For 6 crystals that contain boron we calculated the degree of spin polarisation near the Fermi level, maximum atomic spin moment and density of states near the Fermi level with optB88-vdW, using VASP, and the results are collected in the following table. The calculations start from structures that had already been relaxed with PBEsol. Unlike the other columns, the mean atomic mass is not calculated here but taken from the formula.

```
crystal   structure  degree of spin polarisation (%)  max. spin moment of an atom (μB)  DOS within 0.2 eV of the Fermi level (states/eV per atom)  mean atomic mass (u)
FePt3B4          Pm                              0.3                              0.76                                                      0.344                 85.54
TaMnB2         Amm2                             34.8                              1.66                                                      0.556                 64.38
MnRhB2P2         Pm                             15.5                              1.62                                                      0.384                 40.24
FeNi3B4          Pm                              6.5                              0.55                                                      0.419                 34.40
MnB            Cmcm                             17.8                              1.68                                                      0.648                 32.87
VMnB2          Amm2                             33.0                              1.33                                                      0.700                 31.88
```

MnB has the largest maximum atomic spin moment here, 1.68 μB, while FeNi3B4 has the smallest maximum atomic spin moment, 0.55 μB. The maximum atomic spin moment and the degree of spin polarisation near the Fermi level mostly rise together here.

Not every pair fits. FePt3B4 has a maximum atomic spin moment of 0.76 μB and FeNi3B4 one of 0.55 μB, so the maximum atomic spin moment of FePt3B4 is larger, but the degree of spin polarisation near the Fermi level of FePt3B4 is lower: 0.3 %, compared with 6.5 % for FeNi3B4. Compare TaMnB2 and MnB. Their maximum atomic spin moments are close, at 1.66 μB and 1.68 μB, while the degree of spin polarisation near the Fermi level is 34.8 % for TaMnB2 and 17.8 % for MnB.